### Table of degree of spin polarisation near the Fermi level, lattice parameter a and density for crystals with the fluorite structure

Listed here are degree of spin polarisation near the Fermi level, lattice parameter a and density for 10 crystals with the fluorite structure. They were obtained from calculations with GPAW at the PBEsol level.

| crystal | degree of spin polarisation (%) | a (Å) | density (g/cm³) |
|---|---|---|---|
| NiPt2 | 35 | 5.6849 | 16.227 |
| CoRu2 | 13 | 5.5318 | 10.244 |
| CoRh2 | 5 | 5.5954 | 10.038 |
| CoAg2 | 83 | 5.9063 | 8.855 |
| CoNi2 | 78 | 5.3037 | 7.850 |
| CoCu2 | 78 | 5.4338 | 7.702 |
| CrH2 | 3 | 4.0532 | 5.388 |
| VO2 | 100 | 4.7115 | 5.267 |
| MnAl2 | 36 | 5.8525 | 3.608 |
| TiSi2 | 8 | 5.8804 | 3.398 |

The highest degree of spin polarisation near the Fermi level in the table belongs to VO2 (100 %), the lowest to CrH2 (3 %). Sorting the crystals by degree of spin polarisation near the Fermi level gives no systematic ordering of the density.